# Calculated effective hole mass, formation energy, band gap and effective electron mass of crystals that contain silicon

The table lists the effective hole mass, formation energy, band gap and effective electron mass of 9 crystals that contain silicon. All values were calculated with r2SCAN+D3(BJ) in the unnamed plane-wave code.

```json
[
  {"crystal": "SiGeS4 (Pccm)", "hole mass (mₑ)": 1.8, "formation energy (eV/atom)": -0.63, "band gap (eV)": 2.50, "electron mass (mₑ)": 0.84},
  {"crystal": "TiCd2SiO6 (Fm-3m)", "hole mass (mₑ)": 1.4, "formation energy (eV/atom)": -2.31, "band gap (eV)": 1.19, "electron mass (mₑ)": 0.25},
  {"crystal": "Zn2SiO4 (Pbam)", "hole mass (mₑ)": 1.2, "formation energy (eV/atom)": -2.13, "band gap (eV)": 3.15, "electron mass (mₑ)": 0.31},
  {"crystal": "ZnAg2SiS4 (Pmn2_1)", "hole mass (mₑ)": 1.0, "formation energy (eV/atom)": -0.65, "band gap (eV)": 1.91, "electron mass (mₑ)": 0.23},
  {"crystal": "SiGeS4 (I4_1/a)", "hole mass (mₑ)": 0.9, "formation energy (eV/atom)": -0.62, "band gap (eV)": 1.46, "electron mass (mₑ)": 0.39},
  {"crystal": "ZnSiN2 (P3m1)", "hole mass (mₑ)": 0.8, "formation energy (eV/atom)": -0.67, "band gap (eV)": 1.25, "electron mass (mₑ)": 0.27},
  {"crystal": "SiC3N4 (Pm)", "hole mass (mₑ)": 0.7, "formation energy (eV/atom)": 0.21, "band gap (eV)": 1.78, "electron mass (mₑ)": 0.73},
  {"crystal": "SiBiTe3 (R-3)", "hole mass (mₑ)": 0.6, "formation energy (eV/atom)": -0.22, "band gap (eV)": 1.05, "electron mass (mₑ)": 0.15},
  {"crystal": "Zn2SiGeSe6 (R3)", "hole mass (mₑ)": 0.3, "formation energy (eV/atom)": -0.39, "band gap (eV)": 0.59, "electron mass (mₑ)": 0.10}
]
```

At the top of the range in formation energy stands SiC3N4, with 0.21 eV/atom. At the bottom stands TiCd2SiO6, with -2.31 eV/atom. The effective hole mass and the formation energy tend to move in opposite directions. Where the effective hole mass is larger, the formation energy is mostly lower. SiGeS4 (Pccm) and Zn2SiO4 go against this tendency. The effective hole mass of SiGeS4 (Pccm) is larger, 1.8 mₑ against 1.2 mₑ. Yet its formation energy is higher, -0.63 eV/atom against -2.13 eV/atom.